Minimum direct gap, mean nearest-neighbour distance, electron affinity and layer spacing of sheets that contain sulfur

The table below lists the minimum direct gap, mean nearest-neighbour distance, electron affinity and layer spacing of 6 sheets that contain sulfur. All values were calculated with r2SCAN+D3(BJ) in the unnamed plane-wave code.

```
crystal                   form  minimum direct gap (eV)  mean nearest-neighbour distance (Å)  electron affinity (eV)  layer spacing (Å)
GaS                   4 layers                      2.5                               2.3262                   3.855              7.784
WSeS                  4 layers                      1.6                               2.4427                   3.892              6.430
As2Te2S   parallel, Te over As                      1.1                               2.7516                   3.943              9.782
Cu2WS4                4 layers                      1.8                               2.2506                   4.280              5.185
Sb4Se3S3              3 layers                      0.5                               2.6675                   4.917              9.719
SiS2                  3 layers                      2.4                               2.3015                   4.982              5.870
```

The minimum direct gap ranges from 0.5 eV for Sb4Se3S3 to 2.5 eV for GaS. The minimum direct gap and the mean nearest-neighbour distance tend to move in opposite directions. GaS and Cu2WS4 run against this tendency. GaS has the larger minimum direct gap (2.5 eV against 1.8 eV), yet its mean nearest-neighbour distance is larger (2.3262 Å against 2.2506 Å).